The following table presents calculated values of the formation energy, band gap and volume per atom for 13 crystals of space group Pmm2 that contain selenium. The calculations were performed in VASP with r2SCAN.

| crystal | formation energy (eV/atom) | band gap (eV) | volume per atom (Å³) |
|---|---|---|---|
| Hg8Te6SeS | −0.19 | 0.000 | 33.534 |
| Cd2Ge2Te2SeS | −0.31 | 0.000 | 26.127 |
| Mg3ZnSeS3 | −1.42 | 3.283 | 22.603 |
| Cd8Te6SeS | −0.60 | 0.955 | 33.051 |
| SnPbSeS | −0.55 | 0.000 | 27.575 |
| CdPbSeS | −0.56 | 1.155 | 32.111 |
| Hg8Te7Se | −0.20 | 0.000 | 34.821 |
| SnPb3Se4 | −0.61 | 0.275 | 29.188 |
| In3AgSbAsSe2 | −0.40 | 0.000 | 29.960 |
| Zn4Te2SeS | −0.69 | 1.442 | 24.675 |
| Zr3TiSe8 | −1.38 | 0.639 | 27.567 |
| CdHgSeS | −0.49 | 0.312 | 27.505 |
| ZnPbSeS | −0.58 | 0.677 | 28.247 |

A mean band gap of 1.801 eV is found for the 3 crystals that contain zinc, compared with 0.334 eV for the rest of the table. A tendency can be observed for the formation energy to be lower in crystals whose band gap is larger, though not without exceptions. The tendency does not hold for CdPbSeS and SnPb3Se4. The band gap is 1.155 eV for CdPbSeS and 0.275 eV for SnPb3Se4, but the formation energy of CdPbSeS, −0.56 eV/atom, is higher than the −0.61 eV/atom of SnPb3Se4.